# Calculated mean nearest-neighbour distance, maximum zone-centre phonon frequency without LO shift, density and minimum optical phonon frequency of crystals that contain oxygen

Listed below are the mean nearest-neighbour distance, maximum zone-centre phonon frequency without LO shift, density and minimum optical phonon frequency of 15 crystals that contain oxygen, as calculated with SevenNet-l3i5 in SevenNet 0.13.0.

| crystal | structure | mean nearest-neighbour distance (Å) | max. phonon at Γ, no LO shift (cm⁻¹) | density (g/cm³) | min. optical phonon at Γ (cm⁻¹) |
|---|---|---|---|---|---|
| Mg2Al3InO8 | R-3m | 1.97 | 668.87 | 4.159 | 137.67 |
| Cd4SiSnO8 | F-43m | 1.96 | 732.63 | 6.407 | 50.23 |
| Li6AsClO5 | F-43m | 1.96 | 790.38 | 2.486 | -111.76 |
| Ba2LuAg3O6 | P4/mmm | 2.24 | 674.94 | 6.917 | -91.97 |
| Ba2SrNb3O9 | P-3m1 | 2.23 | 580.76 | 6.149 | 67.30 |
| NbAlO4 | I-4m2 | 1.95 | 646.17 | 4.272 | 134.25 |
| ZrMoO5 | I4mm | 1.89 | 939.20 | 3.131 | -161.76 |
| RbO | Immm | 2.18 | 740.42 | 3.606 | 81.26 |
| ZrSiSnO6 | P2 | 1.78 | 1003.02 | 2.950 | -74.61 |
| Hf2GePbO6 | P4/mmm | 2.22 | 810.59 | 8.669 | -213.56 |
| SrHf2PbO6 | P4/mmm | 2.24 | 734.24 | 8.697 | -91.46 |
| Zr3SnPb2O9 | P4/mmm | 2.27 | 723.85 | 7.076 | -159.64 |
| TiSiO4 | F-43m | 1.66 | 1031.41 | 1.845 | 30.25 |
| MnZnSO | P3m1 | 2.12 | 400.23 | 4.105 | 77.92 |
| LaLuAl2O6 | R32 | 1.99 | 725.26 | 7.232 | -121.61 |

Values of the density range from 1.845 g/cm³ for TiSiO4 to 8.697 g/cm³ for SrHf2PbO6. A broad positive relation between density and mean nearest-neighbour distance is seen: the crystals with a higher density mostly show a larger mean nearest-neighbour distance. The tendency does not hold for Cd4SiSnO8 and RbO. With a density of 6.407 g/cm³, Cd4SiSnO8 exceeds RbO (3.606 g/cm³), but its mean nearest-neighbour distance, 1.96 Å, is smaller than that of RbO, 2.18 Å. The 3 crystals that contain lead have a mean density of 8.147 g/cm³, compared with 4.438 g/cm³ for the remaining crystals.

Imaginary frequencies are given as negative values in the table. Their presence shows that the structure is unstable in this form.